Listed below are 10 sheets that contain selenium. For each, the density of states near the Fermi level and work function were calculated with PBE, using CP2K. The crystal structures had been relaxed with PBE+D3(BJ) before these calculations.

| crystal | form | DOS within 0.2 eV of the Fermi level (states/eV per atom) | work function (eV) |
|---|---|---|---|
| NbSe2 | 4 layers | 0.87 | 5.567 |
| TaMoSe4 | single layer | 0.60 | 5.387 |
| NbMoSe4 | 3 layers | 0.59 | 5.542 |
| TaWSe4 | 2 layers | 0.55 | 5.300 |
| TaSe2 | 2 layers | 0.47 | 5.000 |
| ReMoSe4 | 2 layers | 0.41 | 4.163 |
| TaSnSe4 | 2 layers | 0.28 | 5.399 |
| ZrHfTe2Se2 | single layer | 0.20 | 4.853 |
| PtSe2 | 5 layers | 0.19 | 4.727 |
| ZrHf2Te3Se3 | single layer | 0.17 | 4.916 |

- Among these crystals, the density of states near the Fermi level is highest for NbSe2 (0.87 states/eV per atom). It is lowest for ZrHf2Te3Se3 (0.17 states/eV per atom).
- The work function mostly rises with the density of states near the Fermi level. Crystals with a higher density of states near the Fermi level usually show a larger work function.
- Against the trend, the work function of ReMoSe4 is smaller than that of ZrHf2Te3Se3, at 4.163 eV against 4.916 eV. This holds although the density of states near the Fermi level of ReMoSe4 is higher, at 0.41 states/eV per atom against 0.17 states/eV per atom.
- The comparison of TaWSe4 with TaSnSe4 gives another counterexample. For density of states near the Fermi level, the values are 0.55 states/eV per atom for TaWSe4 and 0.28 states/eV per atom for TaSnSe4, so the density of states near the Fermi level of TaWSe4 is higher. For work function, the values are 5.300 eV for TaWSe4 and 5.399 eV for TaSnSe4, so the work function of TaWSe4 is smaller.